Listed below are 7 films with (010) faces that contain oxygen together with their ionisation energy and band gap. Each value comes from a calculation with WC in GPAW. Structural relaxation was done in advance with PBE, and these calculations start from the relaxed structures.

| crystal | crystal structure | film | ionisation energy (eV) | band gap (eV) |
|---|---|---|---|---|
| TaNO(010) | P2_1/c | 5.1 Å | 3.338 | 0.750 |
| Pb2O3(010) | P2_1/c | 11.5 Å | 5.107 | 0.872 |
| Ta2O5(010) | Cmmm | 13.1 Å | 5.670 | 0.905 |
| GeO2(010) | Pbcn | 5.4 Å | 7.567 | 1.446 |
| Ge2N2O(010) | Cmc2_1 | 8.8 Å | 6.519 | 1.700 |
| HfTiO4(010) | P2_1/c | 9.5 Å | 7.624 | 2.807 |
| TeO2(010) | P2_12_12_1 | 10.2 Å | 5.831 | 2.862 |

- The largest band gap in the table belongs to TeO2(010) (2.862 eV), and the smallest belongs to TaNO(010) (0.750 eV).
- The band gap and the ionisation energy mostly move in the same direction. A crystal with a larger band gap usually also has a higher ionisation energy.
- Compare TeO2(010) and GeO2(010): the band gap is larger for TeO2(010) (2.862 eV as opposed to 1.446 eV), yet the ionisation energy of TeO2(010) is lower, at 5.831 eV against 7.567 eV.
- The band gap of HfTiO4(010) (2.807 eV) is close to that of TeO2(010) (2.862 eV), but the ionisation energy is clearly different, at 7.624 eV against 5.831 eV.